### Results for crystals that contain beryllium: bulk modulus, transverse speed of sound and shear modulus

Calculated bulk modulus, transverse speed of sound and shear modulus for 10 crystals that contain beryllium are tabulated here. Method: PET-OMat-S, program: UPET.

```
crystal       structure  bulk modulus (GPa)  transverse speed of sound (km/s)  shear modulus (GPa)
LiBeP            P4/nmm                  59                              4.78                 45.6
BeAlCo2         Heusler                 184                              4.16                107.8
BeSe           wurtzite                  75                              3.61                 54.7
BeGeAs2           I-42d                  67                              3.21                 48.9
Ti8Mn4BeOs3       Pm-3m                 180                              2.92                 75.5
ZnBeTeS              Cm                  60                              2.82                 36.4
Mg2Be2TeSe3         R3m                  49                              2.42                 22.4
BeCu2GeTe3Se         P1                  54                              2.17                 26.6
ZnBeCd3Te4Se       C222                  42                              1.86                 18.8
BeCdHgSe3          P3m1                  49                              1.64                 16.3
```

The transverse speed of sound ranges from 1.64 km/s for BeCdHgSe3 to 4.78 km/s for LiBeP. Where the shear modulus is higher, the transverse speed of sound is higher in most cases. The comparison between Ti8Mn4BeOs3 and LiBeP breaks the pattern. The shear modulus is 75.5 GPa for Ti8Mn4BeOs3 and 45.6 GPa for LiBeP, but the transverse speed of sound of Ti8Mn4BeOs3, 2.92 km/s, is lower than the 4.78 km/s found for LiBeP. The 5 crystals that contain selenium have a mean transverse speed of sound of 2.34 km/s. The others average 3.58 km/s.